# Calculated densities of states near the Fermi level of crystals that contain germanium

For 11 crystals that contain germanium, the densities of states near the Fermi level were calculated with RPBE in GPAW and are given in the table. The structures were not relaxed with the method used here but with PBEsol. The mean atomic mass is given by the composition and needs no calculation.

| crystal | structure | mean atomic mass (u) | DOS within 0.2 eV of the Fermi level (states/eV per atom) |
|---|---|---|---|
| Ti2GeO | Cmmm | 46 | 0.349 |
| Re6GePbC2 | P4/mmm | 142 | 0.974 |
| GaGeSbTe4 | I-4m2 | 111 | 0.465 |
| VPdSiGe | Pm | 65 | 0.557 |
| Ni4Si3Ge | Pm | 49 | 0.274 |
| Ni2Pt2SiGe3 | Pm | 94 | 0.276 |
| NiGeS2 | P-3m1 | 49 | 0.626 |
| InGeSbSe4 | I-4m2 | 89 | 0.206 |
| SnGeSiC | P3m1 | 58 | 0.054 |
| GeSn2Pb3 | Imm2 | 155 | 0.213 |
| Pd3Pt3Si2Ge | P-6 | 115 | 0.186 |

Among these crystals, the density of states near the Fermi level is highest for Re6GePbC2 (0.974 states/eV per atom) and lowest for SnGeSiC (0.054 states/eV per atom). The density of states near the Fermi level and the mean atomic mass appear unrelated across these crystals.